**Distance to the site's neighbours and change in volume per atom of point defects in crystals that contain silicon**

Below, 17 point defects in crystals that contain silicon are listed together with their distance to the site's neighbours and change in volume per atom. All values were computed in SevenNet 0.13.0 with SevenNet-l3i5.

```
crystal    crystal structure                                                              defect  mean distance to neighbours (Å)  change in volume (%)
Ca2SiCO6                 R32                                          Mg-doped, cell of 40 atoms                            2.200                -3.049
Si3Sn                  P-4m2                                          As-doped, cell of 32 atoms                            2.480                -1.685
SiSnC2                  P3m1                                          Al-doped, cell of 36 atoms                            2.008                -1.585
PdPtSiGe              P2_1/m                                                              25% Cu                            2.710                -1.558
ZrHfSi2S2               P4mm                                          Ti-doped, cell of 24 atoms                            2.709                -1.388
SiC                     P3m1                                                                5% P                            1.853                -0.404
SiGe                   P-3m1                                          As-doped, cell of 48 atoms                            2.455                -0.022
SiGe3                   R-3m  As-doped, +1% biaxial strain in the (0001) plane, cell of 32 atoms                            2.543                 0.167
Sc2SiGeO7                 Cm                                                             4.76% N                            1.734                 0.534
Si5GeN8                  I-4                                           O-doped, cell of 28 atoms                            1.899                 0.897
PdPtSi                 I-4m2                                          Ge-doped, cell of 24 atoms                            2.544                 0.933
Ni2MoSi3                 R3m                                          Ga-doped, cell of 24 atoms                            2.404                 1.096
Si7Ge                   Amm2                                          In-doped, cell of 32 atoms                            2.554                 1.619
Si2GeO6                   C2                                                            12.5% Al                            1.752                 1.857
SiGeN2O                   Cm                                          Cl-doped, cell of 30 atoms                            2.310                 1.959
La2Si2O7              P2_1/m                                                              25% Bi                            2.132                 4.080
WSiGe                   I4mm                                                              20% In                            2.801                 4.493
```

Distance to the site's neighbours and change in volume per atom do not appear to be related in any clear way here. For the crystals that contain oxygen, 5 in number, the distance to the site's neighbours averages 2.026 Å. The others average 2.413 Å. The largest distance to the site's neighbours in the table belongs to WSiGe with 20% In (2.801 Å), the smallest distance to the site's neighbours to Sc2SiGeO7 with 4.76% N (1.734 Å).